Here we list minimum direct gaps for 16 crystals that contain lutetium. The calculations used PBE and were run in ABINIT 10.8.3. Before these calculations, all structures had been relaxed with PBEsol. Unlike the other values, the mean atomic mass does not come from the calculations. It is fixed by the formula.

```
crystal       structure  minimum direct gap (eV)  mean atomic mass (u)
LaLuAl2O6           R32                      5.0                  46.4
LuTaO4             P2/c                      4.4                  70.0
Lu2O3              R-3c                      4.1                  79.6
Lu2O3             P-3m1                      4.0                  79.6
La2LuScO6            Pm                      3.6                  59.4
Lu2SO2            P-3m1                      3.2                  82.8
KLuS2              R-3m                      3.1                  69.5
LuVO4          I4_1/amd                      3.0                  48.3
Lu2Ti2O7          Fd-3m                      2.5                  50.7
LuCuNCl            P3m1                      2.1                  72.0
RbLuAsI             R3m                      2.1                 115.6
LuCuBrN            P3m1                      1.9                  83.1
Ba3Lu2S6         I4/mmm                      1.5                  86.8
LuCuIN             P3m1                      1.3                  94.9
LuNiSb     half-Heusler                      1.2                 118.5
KLuHf2Se6          Amm2                      0.9                 104.5
```

The table shows a trend. Where the mean atomic mass is higher, the minimum direct gap is mostly smaller. Lu2O3 (R-3c) is an exception. Its mean atomic mass is higher than that of Lu2Ti2O7 (79.6 u against 50.7 u). Yet its minimum direct gap is larger: 4.1 eV against 2.5 eV.

The largest minimum direct gap belongs to LaLuAl2O6 (5.0 eV). The smallest minimum direct gap belongs to KLuHf2Se6 (0.9 eV). For the 8 crystals that contain oxygen, the minimum direct gap averages 3.7 eV. For the remaining crystals it averages 1.8 eV.